The following table gives calculated values for 20 crystals of four elements. The bulk modulus and volume per atom were computed with PBEsol, and all runs were performed with VASP.

\begin{tabular}{lrrr}
\hline
crystal & structure & bulk modulus (GPa) & volume per atom (Å³) \\
\hline
MgSnB2O6 & R-3 & 147.1 & 9.6 \\
Ca2AlSbO6 & Fm-3m & 177.6 & 11.2 \\
Hf2TiC2N & P3m1 & 263.2 & 11.2 \\
TiCo2MoSi2 & Pmc2\_1 & 231.4 & 12.4 \\
Ti2SnPbO6 & I4mm & 72.9 & 12.9 \\
Ba2BiPO6 & Fm-3m & 150.8 & 13.4 \\
KLaZr2O6 & P4/mmm & 167.1 & 13.9 \\
Sr4TiSnO8 & C2/m & 127.9 & 14.1 \\
TaAl5CuMo & P4/mmm & 146.7 & 14.9 \\
BaBiAsO6 & P312 & 91.4 & 15.4 \\
MgZn2BeS4 & R3m & 75.2 & 18.7 \\
Mg4Cu4SnSb3 & P-43m & 73.7 & 19.5 \\
Al5SbAs3P & Cm & 70.2 & 23.5 \\
Al4SbAs2P & P3m1 & 68.9 & 23.8 \\
AlGaInAs3 & Cm & 65.4 & 24.5 \\
NaAsTeSe & R3m & 39.1 & 25.2 \\
K2Mg2SbAs & Imma & 25.3 & 29.0 \\
Al2Ga2InSb5 & Imm2 & 50.5 & 30.0 \\
AlGa2InSb4 & Pmm2 & 50.0 & 30.2 \\
Hg4Te2SeS & Pm & 47.0 & 30.7 \\
\hline
\end{tabular}

The highest bulk modulus in the table belongs to Hf2TiC2N (263.2 GPa), the lowest to K2Mg2SbAs (25.3 GPa). In general, the higher the bulk modulus, the smaller the volume per atom, with some exceptions. This does not hold for TaAl5CuMo and Ti2SnPbO6. The bulk modulus is 146.7 GPa for TaAl5CuMo and 72.9 GPa for Ti2SnPbO6, while the volume per atom is 14.9 Å³ and 12.9 Å³, so the volume per atom of TaAl5CuMo is larger. The 4 crystals that contain titanium have a mean bulk modulus of 173.8 GPa, compared with 90.4 GPa for the others.